# Calculated density and mean nearest-neighbour distance across crystals that contain lead

The table lists 11 crystals that contain lead. For each one it gives the density and mean nearest-neighbour distance. All values were calculated with SG4 in VASP.

| crystal | density (g/cm³) | mean nearest-neighbour distance (Å) |
|---|---|---|
| BaPb2 (CdI2 type) | 8.4 | 3.2152 |
| PbTe (rock salt) | 8.4 | 3.2107 |
| BaPbO3 (cubic perovskite) | 8.3 | 2.3200 |
| SnPb3Te4 (Pm-3m) | 8.0 | 3.1900 |
| SnPbTe2 (P4/mmm) | 7.6 | 3.1676 |
| Hg3PbTe4 (P-43m) | 7.3 | 2.8740 |
| Sn3PbTe4 (Pm-3m) | 7.2 | 3.1466 |
| CdPbAs2 (I-42d) | 6.6 | 2.6543 |
| CdPbAsP (I2_12_12_1) | 6.3 | 2.5893 |
| CdPbAsP (P-4) | 6.3 | 2.5932 |
| CdPbP2 (I-42d) | 6.0 | 2.5643 |

The 4 crystals that contain cadmium have a mean density of 6.3 g/cm³. The others average 7.9 g/cm³. Crystals with a higher density mostly have a larger mean nearest-neighbour distance as well. The rule is not strict, though. The tendency does not hold for BaPbO3 and Sn3PbTe4. With 8.3 g/cm³ against 7.2 g/cm³, BaPbO3 has the higher density, but with 2.3200 Å against 3.1466 Å, its mean nearest-neighbour distance is smaller.